The table lists the density, volume per atom and formation energy of 7 crystals of space group P3m1 that contain carbon, calculated with PBEsol in the unnamed code. The mean atomic masses are determined by the formulas, not by the calculations.

```
crystal     density (g/cm³)  volume per atom (Å³)  formation energy (eV/atom)  mean atomic mass (u)
TaC                  11.674                 13.72                      −0.042                    96
TaCrMoC3             10.250                  9.85                      −0.156                    61
HfSi4Ge2C3            5.713                 13.72                      −0.026                    47
TaSi5Ge2C4            5.317                 13.40                       0.190                    43
Si6Ge7Pb2C            5.242                 21.85                       0.324                    69
Zr2Si4Ge5C            4.799                 19.32                       0.269                    56
Si5C                  2.552                 16.53                       0.267                    25
```

Crystals with a higher formation energy tend to have a larger volume per atom. The tendency does not hold for TaSi5Ge2C4 and TaC. The formation energy of TaSi5Ge2C4, 0.190 eV/atom, is higher than that of TaC, −0.042 eV/atom, but its volume per atom, 13.40 Å³, is smaller than the 13.72 Å³ of TaC.

Si6Ge7Pb2C has the largest volume per atom in the table (21.85 Å³). The smallest volume per atom is found for TaCrMoC3 (9.85 Å³). Among the 3 crystals that contain tantalum, the volume per atom averages 12.32 Å³, and among the others it averages 17.86 Å³.